**Formation energy and mean nearest-neighbour distance of crystals of space group Pm**

For 8 crystals of space group Pm, the formation energy and mean nearest-neighbour distance were calculated with PBE in CP2K and collected in the table below.

| crystal | formation energy (eV/atom) | mean nearest-neighbour distance (Å) |
|---|---|---|
| Ni3PtSi2Ge2 | -0.4146 | 2.36 |
| AlIn2BN4 | -0.1346 | 1.80 |
| PdPt3Si3Ge | -0.5724 | 2.46 |
| HfTa2Mo3C6 | -0.3937 | 2.18 |
| Al5Ni2Cu | -0.2985 | 2.50 |
| ZrWSi2O8 | -2.4488 | 1.86 |
| Cu2SeS3 | -0.1092 | 2.23 |
| Co3PtSi4 | -0.5080 | 2.30 |

In this set, the formation energy did not follow the mean nearest-neighbour distance in any clear way. At the two ends of the range of mean nearest-neighbour distance stood Al5Ni2Cu with 2.50 Å and AlIn2BN4 with 1.80 Å.